Crystals that contain tin: effective hole mass and formation energy

We used VASP with PBE to calculate the effective hole mass and formation energy of 13 crystals that contain tin. The table shows the values.

```
crystal         structure  hole mass (mₑ)  formation energy (eV/atom)
Si5SnPbC5              P3           0.452                      0.3485
Ca2TiSnO6            Pmm2           1.671                     -2.6046
Si4Ge5Sn               Cm           0.095                      0.0476
Hf4TiSiGeSnO16       Pmmm           1.864                     -2.8036
Mg2SnS3              Immm           0.255                     -1.0105
MgSnC2N4             C2/m           0.361                     -0.2206
Cs2CdSnI6            P4/m           0.317                     -1.0701
Si4GeSnO12             C2           3.323                     -2.3426
Sn2Bi2O7            Fd-3m           3.590                     -1.4805
Mg2TiSnO6          P4/mmm           1.353                     -1.9842
Ca2TiSnO6          P4/mmm           1.387                     -2.5763
Si6GeSnC8              Cm           0.546                      0.0137
Ta2Sn2Pb4O13         Imm2           1.329                     -1.9619
```

At 3.590 mₑ, the effective hole mass of Sn2Bi2O7 is the largest in the set. The effective hole mass of Si4Ge5Sn is the smallest, at 0.095 mₑ. The formation energy tends to be lower in crystals whose effective hole mass is larger. An exception is Sn2Bi2O7. Its effective hole mass is larger than that of Ca2TiSnO6 (P4/mmm) (3.590 mₑ against 1.387 mₑ), but its formation energy is higher: -1.4805 eV/atom against -2.5763 eV/atom. Si5SnPbC5 and Mg2SnS3 are also an exception. Si5SnPbC5 has the larger effective hole mass (0.452 mₑ against 0.255 mₑ), yet its formation energy is higher (0.3485 eV/atom against -1.0105 eV/atom). For the 7 crystals that contain oxygen, the mean effective hole mass is 2.074 mₑ, against 0.338 mₑ for the rest. Whether every crystal here can be made is not shown by calculations of this kind. Some of them exist only on paper.